# The formation energy, effective electron mass and minimum direct gap of crystals that contain sulfur

The table below lists the formation energy, effective electron mass and minimum direct gap of 9 crystals that contain sulfur, all calculated with rev-vdW-DF2 in VASP 6.6.1.

| crystal | formation energy (eV/atom) | electron mass (mₑ) | minimum direct gap (eV) |
|---|---|---|---|
| Ga4In4Se7S (Pm) | −0.5242 | 0.078 | 0.4 |
| NaSbS2 (R-3m) | −0.7794 | 0.243 | 1.2 |
| Ge6Sn2Se5S3 (Pm) | −0.3447 | 0.259 | 0.8 |
| Sn3Se5S (P3m1) | −0.3628 | 0.283 | 0.7 |
| CdPbSeS (P6_3mc) | −0.5123 | 0.292 | 1.2 |
| Al4TeSe2S (P3m1) | −0.6731 | 0.470 | 1.2 |
| W2TeSe2S (Cm) | −0.5041 | 0.493 | 1.2 |
| Hf2SnS6 (C2/m) | −1.2892 | 0.593 | 1.3 |
| Sn3SO6 (P2_1/m) | −1.4904 | 0.901 | 2.4 |

Crystals with a larger minimum direct gap tend to have a lower formation energy. The tendency does not hold everywhere. Compared with Ga4In4Se7S, Ge6Sn2Se5S3 has a larger minimum direct gap (0.8 eV against 0.4 eV) but a higher formation energy (−0.3447 eV/atom against −0.5242 eV/atom). The 6 crystals that contain selenium have a mean formation energy of −0.4869 eV/atom, while the rest average −1.1863 eV/atom. Of all the crystals in the table, Ge6Sn2Se5S3 has the highest formation energy, at −0.3447 eV/atom, and Sn3SO6 has the lowest, at −1.4904 eV/atom.